### Computed electron affinity, mean nearest-neighbour distance, minimum direct gap and surface energy of selected films with (100) faces

Using the unnamed code with PBE, the electron affinity, mean nearest-neighbour distance, minimum direct gap and surface energy of 15 films with (100) faces were calculated, and they are listed in the following table.

```
crystal         crystal structure    film  electron affinity (eV)  mean nearest-neighbour distance (Å)  minimum direct gap (eV)  surface energy (J/m²)
Sc3GaN4(100)               I4/mmm  11.2 Å                    2.95                                2.173                     0.91                   1.00
SiGe2Pb(100)               Pmn2_1   8.4 Å                    4.40                                2.512                     0.33                   0.65
ZnHg2TeS2(100)               Imm2   6.4 Å                    4.39                                2.455                     1.18                   0.20
In5AsN4(100)                 Imm2   3.7 Å                    4.02                                2.140                     1.46                   0.64
YSc4N5(100)                  C2/m   9.4 Å                    3.11                                2.103                     0.70                   2.75
La4Se3N2(100)                Pnnm  14.4 Å                    2.69                                2.547                     0.55                   0.95
HfO2(100)                  Pca2_1   7.9 Å                    2.95                                2.007                     4.09                   1.14
BaZrO3(100)                I4/mcm   6.0 Å                    1.25                                2.129                     3.55                   0.86
SrClF(100)                 P4/nmm  10.4 Å                    1.44                                2.634                     5.15                   0.44
Ga3As2P(100)                I-4m2   4.0 Å                    3.72                                2.372                     1.51                   0.47
CsAuBr3(100)               I4/mmm   7.9 Å                    4.95                                2.744                     1.44                   0.08
BAsO4(100)                    I-4   4.6 Å                    3.63                                1.494                     2.83                   1.32
Rb2SnO2(100)           P2_12_12_1  11.8 Å                    1.04                                2.375                     1.94                   0.09
SrCaTi2O6(100)              I-42m   5.5 Å                    2.39                                1.960                     3.20                   0.73
B2Te5(100)                   I4/m  12.0 Å                    4.44                                2.367                     0.71                   0.17
```

The highest surface energy belongs to YSc4N5(100), at 2.75 J/m², while CsAuBr3(100) has the lowest, at 0.08 J/m². The mean nearest-neighbour distance and the surface energy tend to move in opposite directions: a larger mean nearest-neighbour distance usually goes with a lower surface energy.

La4Se3N2(100) and B2Te5(100) break the pattern. The mean nearest-neighbour distance is 2.547 Å for La4Se3N2(100) and 2.367 Å for B2Te5(100), yet the surface energy of La4Se3N2(100), 0.95 J/m², is higher than the 0.17 J/m² of B2Te5(100). Another exception is found for Sc3GaN4(100). With 2.173 Å, its mean nearest-neighbour distance is larger than the 1.960 Å of SrCaTi2O6(100), but its surface energy (1.00 J/m²) is higher than that of SrCaTi2O6(100) (0.73 J/m²). With a mean nearest-neighbour distance of 2.103 Å, YSc4N5(100) is very close to BaZrO3(100) (2.129 Å), but its surface energy of 2.75 J/m² differs clearly from the 0.86 J/m² of BaZrO3(100).